Calculations with PBE+D3(BJ), carried out in VASP 6.6.1, provide the mean nearest-neighbour distance and c-axis Drude plasma energy of the 9 crystals that contain platinum listed below. It should be kept in mind that the mean atomic mass follows from the composition and was not calculated.

| crystal | structure | mean atomic mass (u) | mean nearest-neighbour distance (Å) | c-axis Drude plasma energy (eV) |
|---|---|---|---|---|
| TiPtSe3S | P3m1 | 85.32 | 2.4940 | 1.218 |
| PtSe2 | CdI2 type | 117.67 | 2.5261 | 2.626 |
| PtTeS | P3m1 | 118.25 | 2.5427 | 2.720 |
| Pt2Te2SeS | P3m1 | 126.07 | 2.5770 | 3.053 |
| Pt2TeSe3 | P3m1 | 125.78 | 2.5959 | 3.080 |
| ZrPtSe4 | P-3m1 | 100.36 | 2.6020 | 1.371 |
| PtTeSe | P3m1 | 133.88 | 2.6103 | 3.628 |
| PtSnSe4 | P-3m1 | 104.95 | 2.6306 | 1.701 |
| PtTe2 | CdI2 type | 150.09 | 2.7052 | 4.574 |

In general, crystals with a higher c-axis Drude plasma energy also have a higher mean atomic mass, although the relation is not strict. One exception is Pt2TeSe3, compared with Pt2Te2SeS. Although the c-axis Drude plasma energy of Pt2TeSe3 is higher (3.080 eV against 3.053 eV), its mean atomic mass (125.78 u) is lower than that of Pt2Te2SeS (126.07 u). Of the crystals in the table, PtTe2 has the highest c-axis Drude plasma energy, at 4.574 eV, and TiPtSe3S has the lowest, at 1.218 eV.